# Results for crystals that contain sulfur: longitudinal speed of sound, transverse speed of sound, bulk modulus and effective hole mass

The table lists longitudinal speed of sound, transverse speed of sound, bulk modulus and effective hole mass for 7 crystals that contain sulfur, all calculated with rev-vdW-DF2 in VASP 6.6.1.

```
crystal    structure  longitudinal speed of sound (km/s)  transverse speed of sound (km/s)  bulk modulus (GPa)  hole mass (mₑ)
PbS        rock salt                               3.633                               2.1               56.72             0.1
GeSnTeS          R3m                               3.579                               2.1               38.20             0.1
SnS             Pnma                               3.437                               2.0               32.35             0.3
Ga2SeS            Cm                               3.275                               1.9               25.47             0.3
Ag2C2SN2O         Pm                               2.346                               1.1               15.36             0.8
HgPbS2           R3m                               2.663                               1.1               39.19             0.9
RuS2            Pa-3                               7.501                               4.5              179.75             1.0
```

Where the longitudinal speed of sound was higher, the bulk modulus was mostly higher too. Against this tendency, SnS had a higher longitudinal speed of sound than HgPbS2 (3.437 km/s and 2.663 km/s) but a lower bulk modulus (32.35 GPa and 39.19 GPa). The highest bulk modulus was found for RuS2, at 179.75 GPa. The lowest bulk modulus was that of Ag2C2SN2O, at 15.36 GPa.